The table below lists the band gap and surface energy of 6 films with (111) faces that contain potassium, all calculated with PBE in VASP.

```
crystal       crystal structure    film  band gap (eV)  surface energy (J/m²)
K2PtBr6(111)              Fm-3m  18.3 Å            1.3                  0.052
K2WCl6(111)               Fm-3m   5.8 Å            0.0                  0.058
K2PtCl6(111)              Fm-3m   5.8 Å            2.1                  0.059
K2PdCl6(111)              Fm-3m  23.0 Å            1.2                  0.063
K(111)                      bcc  16.6 Å            0.0                  0.138
K2S(111)           antifluorite  17.2 Å            2.1                  0.173
```

K2WCl6(111) and K2PtCl6(111) have almost the same surface energy (0.058 J/m² and 0.059 J/m²), but their band gap differs clearly, at 0.0 eV and 2.1 eV. Knowing the surface energy of a crystal in this table does not say much about its band gap.